Table of distance to the site's neighbours and change in volume per atom for point defects in crystals that contain antimony

This table gives distance to the site's neighbours and change in volume per atom for 6 point defects in crystals that contain antimony. Calculations done in MACE 0.3.16 at the MACE-MPA-0+D3(BJ) level.

| crystal | crystal structure | defect | mean distance to neighbours (Å) | change in volume (%) |
|---|---|---|---|---|
| Ga3In3Sb5P | Pm | 10% Si | 2.5247 | -2.5 |
| GaAlSb2 | R3m | Se-doped, cell of 28 atoms | 2.5920 | -1.4 |
| Ga4SbAs3 | P-43m | 16.7% S | 2.5089 | -0.5 |
| GaSb | zinc blende | 3.7% Ta | 2.6685 | 0.1 |
| ScPdSb | Imm2 | Au-doped, +0.75% biaxial strain in the (110) plane, cell of 24 atoms | 2.7812 | 0.6 |
| ScSbTe2Se | Cm | Ge-doped, cell of 30 atoms | 3.2123 | 1.2 |

The distance to the site's neighbours of Ge-doped ScSbTe2Se is the largest here, 3.2123 Å. That of Ga4SbAs3 with 16.7% S is the smallest, 2.5089 Å. Where the change in volume per atom is larger, the distance to the site's neighbours is mostly larger as well. One case that does not fit: Ga4SbAs3 with 16.7% S against Ga3In3Sb5P with 10% Si. The change in volume per atom of Ga4SbAs3 with 16.7% S is larger (-0.5 % against -2.5 %). Its distance to the site's neighbours is smaller (2.5089 Å against 2.5247 Å).